Calculations with G0W0@PBE in VASP supplied the minimum direct gaps shown here for 9 crystals that contain chlorine. Before the calculations, each structure was relaxed with PBE. The mean atomic mass needs no calculation beyond the formula itself.

```
crystal                    minimum direct gap (eV)  mean atomic mass (u)
Na3VAs2Cl2 (Fmm2)                            2.099                    43
NaCuCl2 (P4/mmm)                             2.485                    39
KCdCl3 (cubic perovskite)                    4.498                    52
TlCl (zinc blende)                           5.291                   120
K3BrCl2 (P-3m1)                              7.201                    45
K2BrCl (R-3m)                                7.203                    48
Li4BrCl3 (Cmmm)                              7.874                    27
BaCl2 (fluorite)                             7.875                    69
CsClO4 (F-43m)                               8.539                    39
```

CsClO4 has the largest minimum direct gap in the table, at 8.539 eV, and Na3VAs2Cl2 the smallest, at 2.099 eV. In this set, knowing the mean atomic mass of a crystal says little about its minimum direct gap.